### Results for crystals of space group P-62m: formation energy, minimum optical phonon frequency and elastic constant C44

The following table presents the formation energy, minimum optical phonon frequency and elastic constant C44 of 11 crystals of space group P-62m, as calculated with SevenNet-0 using SevenNet.

```
crystal,formation energy (eV/atom),min. optical phonon at Γ (cm⁻¹),C44 (GPa)
K5NaTe3,-0.9365,28,4.5
Ag6Si2B,0.3973,17,8.0
Hf5Cd,0.0173,41,11.6
YGaPb,-0.4647,33,7.0
V10Si3Sn3,-0.1712,56,45.7
Zr3Co3Si2Ge,-0.7528,99,74.8
Ti3Co3Si2Ge,-0.7767,107,68.0
Hf3Co3Si2Ge,-0.7633,89,71.7
ZnCuSi,0.0464,49,3.5
Zr6TiTe2,-0.4243,65,26.5
Zr6Ga2Pt,-0.5473,48,4.8
```

- The elastic constant C44 ranges from 3.5 GPa for ZnCuSi to 74.8 GPa for Zr3Co3Si2Ge.
- In general, the elastic constant C44 tends to be higher where the minimum optical phonon frequency is higher.
- A counterexample is provided by ZnCuSi and Ag6Si2B. With a minimum optical phonon frequency of 49 cm⁻¹, ZnCuSi exceeds the 17 cm⁻¹ of Ag6Si2B in this respect, yet its elastic constant C44 is lower: 3.5 GPa, as opposed to 8.0 GPa for Ag6Si2B.